SevenNet 0.13.0 was used with SevenNet-l3i5 to calculate elastic constant C11 and bulk modulus. The calculations cover 12 crystals that contain indium. The table below gives the results.

| crystal | C11 (GPa) | bulk modulus (GPa) |
|---|---|---|
| In2SbP (P3m1) | 67 | 42.95 |
| GaInAs2 (P-4m2) | 89 | 52.92 |
| In4AsP3 (P3m1) | 98 | 55.04 |
| AlGa2In2P5 (R3m) | 110 | 61.20 |
| Sc6In2O (Fm-3m) | 110 | 72.82 |
| In3AsN2 (P3m1) | 124 | 88.57 |
| HfIn2CdO6 (P-6m2) | 193 | 117.96 |
| YIn2BiO6 (P-3m1) | 202 | 130.92 |
| ScZn2InO5 (P6_3/mmc) | 214 | 137.80 |
| ZnIn2SiO6 (R-3) | 281 | 142.15 |
| Ga2InSbN4 (P-42m) | 190 | 144.66 |
| Ga3InCu4O8 (P-3m1) | 192 | 147.38 |

Crystals with a higher elastic constant C11 mostly have a higher bulk modulus as well. Compare YIn2BiO6 with Ga2InSbN4. The elastic constant C11 is 202 GPa for YIn2BiO6 and 190 GPa for Ga2InSbN4, so it is higher for YIn2BiO6. The bulk modulus is 130.92 GPa for YIn2BiO6 and 144.66 GPa for Ga2InSbN4, which is lower for YIn2BiO6. The bulk modulus is highest for Ga3InCu4O8 (147.38 GPa) and lowest for In2SbP (42.95 GPa).